Crystals that contain oxygen: band gaps

Here we compare band gaps for 10 crystals that contain oxygen. The values come from calculations with SOGGA11, run in VASP 6.6.1. The geometry was not relaxed here. That step used r2SCAN beforehand. The mean atomic mass is not a calculated result. It follows from the formula.

| crystal | structure | mean atomic mass (u) | band gap (eV) |
|---|---|---|---|
| GaCuO2 | P6_3/mmc | 41.3 | 1.04 |
| YGaCu2O4 | Imm2 | 43.7 | 1.26 |
| La2MgTiO6 | R-3 | 44.6 | 3.40 |
| YGa3Cu4O8 | C2/m | 42.5 | 0.94 |
| CoCuPd2O4 | P2/m | 49.9 | 0.00 |
| CuPdO2 | R-3m | 50.5 | 0.00 |
| La2MgHfO6 | R-3 | 57.7 | 4.62 |
| YCuO2 | P6_3/mmc | 46.1 | 2.47 |
| Ti2O3 | R-3c | 28.7 | 0.00 |
| La2MgSiO6 | R-3 | 42.6 | 3.95 |

A similar mean atomic mass does not mean a similar band gap. YGa3Cu4O8 and La2MgSiO6 show this: 42.5 u and 42.6 u, but 0.94 eV and 3.95 eV. Compare mean atomic mass with band gap. No clear pattern emerges in this table. The 3 crystals that contain lanthanum have a mean band gap of 3.99 eV. The others average 0.82 eV.